Calculated maximum shift of a host atom and maximum gap near the Fermi level of point defects in crystals that contain phosphorus

This table covers 17 point defects in crystals that contain phosphorus. The maximum shift of a host atom and maximum gap near the Fermi level shown for each were computed with PBE, and the runs were done in Quantum ESPRESSO.

```
crystal,crystal structure,defect,max. shift of a host atom (Å),max. gap near the Fermi level (eV)
MgMo2P2O10,P1,"Mo vacancy (site 2 of 2), cell of 29 atoms",1.94,1.4
Al5BP6,Cm,"Al interstitial, cell of 37 atoms",1.92,0.3
Al2PN,P3m1,"Al interstitial, cell of 37 atoms",1.12,0.3
K4HgP2,R-3m,"P-on-Hg antisite, cell of 28 atoms",0.91,0.6
GaInAsP,R3m,"H interstitial, −0.75% biaxial strain in the (0001) plane, cell of 29 atoms",0.50,0.2
AlIn2AsP2,Imm2,"As vacancy, cell of 29 atoms",0.50,0.9
Ga3PO7,R3m,"O vacancy (2-fold site), cell of 32 atoms",0.49,2.8
AlGaIn4P6,Pm,"H interstitial, cell of 25 atoms",0.48,0.7
B2PN,R3m,"P-on-B antisite (next to 3 N and 1 P), cell of 28 atoms",0.38,0.4
Sc2AsPO8,I-4m2,"O vacancy (next to 1 P), cell of 35 atoms",0.23,2.2
Al2Ga3P5,R3m,"Ga interstitial, cell of 31 atoms",0.21,1.1
GaIn5P6,P3m1,"Ga-on-In antisite (site 3 of 5), cell of 36 atoms",0.16,0.4
AlP,zinc blende,"Al-on-P antisite, cell of 54 atoms",0.15,0.2
LiPN2,I-42d,"N-on-P antisite, cell of 32 atoms",0.15,3.8
GaP,zinc blende,"Ga interstitial, cell of 33 atoms",0.11,0.8
AlGa5P6,P3m1,"P-on-Ga antisite (site 2 of 5), cell of 36 atoms",0.08,0.4
AlInP2,R3m,"Li interstitial, cell of 29 atoms",0.07,1.4
```

Across the table, the maximum gap near the Fermi level does not follow the maximum shift of a host atom in any obvious way.